## Table of bulk modulus, density and volume per atom for crystals that contain germanium

I ran PET-OMat-S calculations in UPET for 18 crystals that contain germanium. The table gives their bulk modulus, density and volume per atom.

| crystal | structure | bulk modulus (GPa) | density (g/cm³) | volume per atom (Å³) |
|---|---|---|---|---|
| Si9Ge2Sn | Cm | 76.0 | 3.250 | 22.0 |
| CoNiSiGe | P4mm | 164.4 | 7.390 | 12.3 |
| W4Si7Ge | Pm | 208.7 | 10.014 | 13.9 |
| RbGeBr3 | cubic perovskite | 23.2 | 3.804 | 34.7 |
| MgGeP2 | I-42d | 63.1 | 2.921 | 22.6 |
| Zr2Si3GeN8 | R-3m | 228.8 | 5.067 | 10.6 |
| Ga4Co6GeSn3 | C2 | 120.6 | 8.435 | 14.9 |
| MnCoRhGe | F-43m | 180.6 | 9.223 | 13.0 |
| ZrHfTi2Si6Ge2 | C2 | 123.6 | 5.930 | 15.8 |
| MoSiGe | P4/nmm | 166.9 | 7.514 | 14.5 |
| Si4GeSn2C5 | Cm | 143.8 | 4.854 | 13.8 |
| Nb3GeN | Cmcm | 201.3 | 8.191 | 14.8 |
| HfSi2GeO8 | Pmmm | 224.4 | 6.169 | 9.8 |
| Ni2Pd4Ge3 | Amm2 | 153.8 | 9.742 | 14.4 |
| Nb4GeC3 | P6_3/mmc | 233.6 | 7.675 | 13.0 |
| PdPt3Si2Ge2 | P1 | 146.2 | 11.554 | 16.0 |
| TiCo6Si3Ge3 | P3m1 | 185.2 | 7.271 | 12.4 |
| Si2GeC3 | P6_3mc | 194.5 | 4.135 | 11.0 |

The bulk modulus of Nb4GeC3 is the highest here, 233.6 GPa. The bulk modulus of RbGeBr3 is the lowest, 23.2 GPa. Crystals with a higher bulk modulus mostly have a smaller volume per atom. It is a tendency, not a strict rule. W4Si7Ge is one case that doesn't fit. Its bulk modulus of 208.7 GPa is higher than the 164.4 GPa of CoNiSiGe. Its volume per atom of 13.9 Å³ is larger than the 12.3 Å³ of CoNiSiGe. 3 crystals in the table contain tin. Their mean bulk modulus is 113.5 GPa, against 166.6 GPa for the others.